Change in volume per atom and maximum gap near the Fermi level of point defects in crystals that contain carbon

Below, change in volume per atom and maximum gap near the Fermi level for 15 point defects in crystals that contain carbon. All of it was calculated in VASP at the PBEsol level.

```
crystal   crystal structure                                                                defect  change in volume (%)  max. gap near the Fermi level (eV)
TiSi5C6                P3m1                                                               16.7% N                  -1.4                               0.583
Si3SnC4               P-43m                                            Al-doped, cell of 32 atoms                  -1.7                               1.584
Si7SnC8                  Cm                                             N-doped, cell of 32 atoms                  -0.5                               0.885
C                  I4_1/amd                        1.85% B, −1% biaxial strain in the (001) plane                   0.3                               3.654
Si5SnC6                  R3                                                                10% In                   4.1                               1.802
Al4C3                  R-3m   P-doped, +1.5% biaxial strain in the (0001) plane, cell of 28 atoms                   2.1                               1.065
HfSiC2                 P3m1                                                               6.25% N                  -0.6                               0.868
Na2PdC2               P-3m1  Sr-doped, −1.2% biaxial strain in the (0001) plane, cell of 30 atoms                   0.0                               0.767
TiC             zinc blende                                                               12.5% N                  -1.3                               0.340
TiSiC2               P6_3mc                                             N-doped, cell of 32 atoms                  -0.5                               0.873
AlAuC2N4               C2/m                                                               16.7% B                  -1.7                               2.188
VInC2                   R3m                                                               7.14% P                   3.6                               0.604
Mg2C3                  Pnnm                                            Ba-doped, cell of 30 atoms                   5.9                               1.263
SiC                  P6_3mc   P-doped, −1.6% biaxial strain in the (0001) plane, cell of 32 atoms                   1.8                               0.679
SnC                  P6_3mc                                                               6.25% N                   0.3                               0.247
```

C with 1.85% B has the largest maximum gap near the Fermi level in the table, 3.654 eV, while SnC with 6.25% N has the smallest, 0.247 eV. Sorting by change in volume per atom does not put the maximum gap near the Fermi level in any recognisable order.